**Crystals with the Heusler structure: density of states near the Fermi level and Fermi velocity**

The table lists the density of states near the Fermi level and Fermi velocity of 16 crystals with the Heusler structure, calculated with PBEsol in Elk. All calculations start from structures relaxed with PBE. The column for mean atomic mass is taken from the formula of each crystal rather than calculated.

```
crystal  DOS within 0.2 eV of the Fermi level (states/eV per atom)  mean atomic mass (u)  mean Fermi velocity (×10⁵ m/s)
Li2AlIn                                                        0.3                    39                          11.365
Al2CoCu                                                        0.5                    44                           5.431
LiGa2Ni                                                        0.3                    51                           8.861
Al2NiRu                                                        0.4                    53                           4.369
Al2RhRu                                                        0.3                    64                           7.692
TiAlRu2                                                        0.9                    69                           3.299
ScInNi2                                                        0.6                    69                           4.831
Al2CoPt                                                        0.4                    77                           5.431
AlRu2Mo                                                        1.0                    81                           2.434
LiGa2Pt                                                        0.2                    85                          10.430
ScInPd2                                                        0.5                    93                           6.428
ScInAg2                                                        0.4                    94                           6.146
NbAgRu2                                                        1.3                   101                           3.126
Ni2AuSn                                                        0.6                   108                           6.297
Cu2AuSn                                                        0.3                   111                          10.475
AuPt2Sn                                                        0.5                   176                           8.664
```

The density of states near the Fermi level mostly runs against the Fermi velocity. A crystal whose Fermi velocity is higher usually has a lower density of states near the Fermi level. Ni2AuSn and Al2NiRu break the pattern. Ni2AuSn has the higher Fermi velocity, 6.297 ×10⁵ m/s to 4.369 ×10⁵ m/s, but its density of states near the Fermi level is higher, 0.6 states/eV per atom to 0.4 states/eV per atom. Li2AlIn has the highest Fermi velocity, at 11.365 ×10⁵ m/s. AlRu2Mo has the lowest, at 2.434 ×10⁵ m/s.